## Table of density, formation energy and mean nearest-neighbour distance for crystals of space group R3m that contain tin

In the table, 13 crystals of space group R3m that contain tin are listed together with their density, formation energy and mean nearest-neighbour distance, obtained from PBEsol calculations performed in VASP 6.6.1. Unlike the other columns, the mean atomic mass is obtained directly from the composition.

```
crystal,mean atomic mass (u),density (g/cm³),formation energy (eV/atom),mean nearest-neighbour distance (Å)
ZrHfSn2O6,60.3,7.021,-2.60,2.06
Ni3Sn2IN,79.2,7.723,-0.01,2.10
Ta3GeSnC3,96.3,9.973,0.41,2.13
Si9Sn,37.1,2.898,0.07,2.37
Si2GeSn2,73.2,4.658,0.12,2.53
Zn3Pt3Sn2,127.3,11.240,-0.20,2.59
Si3Sn7,91.5,5.072,0.11,2.63
Mg2SnPb2S5,74.2,5.594,-0.85,2.75
SrSnPCl,68.2,3.933,-1.20,2.79
Cd2SnPb2S5,91.8,6.679,-0.52,2.80
MgSnTeSe,87.4,5.555,-0.66,2.89
Cd2SnPb2Se5,115.3,7.507,-0.49,2.90
Cd2SnPb2Te5,139.6,7.654,-0.31,3.08
```

The densities range from 2.898 g/cm³ for Si9Sn to 11.240 g/cm³ for Zn3Pt3Sn2. In general, the mean atomic mass is higher where the density is higher. This does not hold for ZrHfSn2O6 compared with Si3Sn7. With a higher density, 7.021 g/cm³ versus 5.072 g/cm³, ZrHfSn2O6 nonetheless has a lower mean atomic mass, 60.3 u versus 91.5 u. Si3Sn7 is less dense than ZrHfSn2O6 despite its heavier atoms. This follows from the larger volume per atom of Si3Sn7, 29.964 Å³ against 14.265 Å³. For Ni3Sn2IN and Cd2SnPb2S5, the tendency is not followed either. Ni3Sn2IN is found to have the higher density of the two (7.723 g/cm³ and 6.679 g/cm³, respectively), whereas the mean atomic mass calculated for Ni3Sn2IN (79.2 u) is lower than that calculated for Cd2SnPb2S5 (91.8 u). Although the atoms of Cd2SnPb2S5 are heavier, it is the less dense of the two, because they take up more room: 22.828 Å³ per atom against 17.029 Å³ for Ni3Sn2IN. Averaged over the 3 crystals that contain silicon, the density is 4.209 g/cm³. For the remaining crystals the mean is 7.288 g/cm³.